We report c-axis product of resistivity and mean free path and minimum optical phonon frequency of 14 crystals of space group P4/mmm, all computed with PBEsol using GPAW.

| crystal | c-axis product of resistivity and mean free path (×10⁻¹⁶ Ω m²) | min. optical phonon at Γ (cm⁻¹) |
|---|---|---|
| Al2NiRu | 17.484 | 167.1 |
| Pt2SiGe | 7.443 | −29.0 |
| NbV3 | 3.679 | 157.1 |
| TiTaAl2 | 10.257 | 132.9 |
| HfTiGe2 | 33.525 | 76.0 |
| IrRu | 4.057 | 158.6 |
| Pd2SiGe | 7.110 | 61.8 |
| CoNiSn2 | 13.261 | 67.6 |
| Al2PtRh | 23.397 | 103.3 |
| FePt | 10.041 | 168.3 |
| NiRu | 4.462 | 185.6 |
| TiTaGe2 | 9.717 | 99.6 |
| TaAl2Cu | 13.635 | 129.9 |
| AlCo2W | 13.498 | 156.7 |

The minimum optical phonon frequency is highest for NiRu, at 185.6 cm⁻¹, and lowest for Pt2SiGe, at −29.0 cm⁻¹. No clear trend links the c-axis product of resistivity and mean free path to the minimum optical phonon frequency for these crystals. The mean minimum optical phonon frequency is 52.1 cm⁻¹ for the 4 crystals that contain germanium and 142.7 cm⁻¹ for all others. Imaginary phonon frequencies appear in the table with a negative sign. Their presence indicates that this form of the structure is not stable.